### Computed maximum zone-centre phonon frequency without LO shift, minimum optical phonon frequency and density of selected crystals that contain tin

For each of 11 crystals that contain tin, the table records the maximum zone-centre phonon frequency without LO shift, minimum optical phonon frequency and density as calculated with PBEsol in GPAW.

```
crystal     structure  max. phonon at Γ, no LO shift (cm⁻¹)  min. optical phonon at Γ (cm⁻¹)  density (g/cm³)
MgZnSn   half-Heusler                                201.73                              158              5.4
CuAgSn         I4/mmm                                182.76                               66              9.0
TiNiSn   half-Heusler                                257.50                              227              7.4
Si3Sn            Fmm2                                477.49                               86              3.4
LiSnBi   half-Heusler                                178.78                               99              6.0
Zn2Sn    antifluorite                                147.73                              111              6.6
Ge3Sn           P-6m2                                276.43                               35              5.4
Li2HgSn         F-43m                                286.54                              108              7.3
Sn5C3           P-43m                                478.40                               70              6.6
CdSnS2           R-3m                                239.64                               70              5.7
SiSn3O8           R-3                                709.71                               89              7.0
```

Across the table, the density does not follow the minimum optical phonon frequency in any evident way. In this table the highest density belongs to CuAgSn (9.0 g/cm³) and the lowest to Si3Sn (3.4 g/cm³).